Computed band gap and formation energy for crystals of space group P2_1/m

For 11 crystals of space group P2_1/m, the table gives the band gap and formation energy. The calculations used PBE as implemented in ABINIT.

| crystal | band gap (eV) | formation energy (eV/atom) |
|---|---|---|
| TaV | 0.000 | 0.07 |
| AlAu | 0.000 | -0.41 |
| ScGaInN3 | 1.447 | -0.49 |
| CoNi2PtSi4 | 0.000 | -0.56 |
| CoNi2IrSi4 | 0.000 | -0.56 |
| ScAlInN3 | 1.733 | -0.83 |
| Hf2CoP | 0.000 | -0.93 |
| Zr2CoP | 0.000 | -0.97 |
| Li4H3IO3 | 4.346 | -1.54 |
| Li4H3BrO3 | 4.565 | -1.59 |
| Li4H3ClO3 | 4.678 | -1.63 |

The formation energy ranges from -1.63 eV/atom for Li4H3ClO3 to 0.07 eV/atom for TaV. In general, a higher formation energy goes with a smaller band gap, with some exceptions. The tendency does not hold for ScGaInN3 and Hf2CoP. Although the formation energy of ScGaInN3 is higher (-0.49 eV/atom against -0.93 eV/atom), its band gap is larger (1.447 eV against 0.000 eV). ScAlInN3 and Zr2CoP likewise depart from the trend. Of the two, ScAlInN3 has the higher formation energy (-0.83 eV/atom and -0.97 eV/atom). The band gap of ScAlInN3 (1.733 eV) is nonetheless larger than that of Zr2CoP (0.000 eV).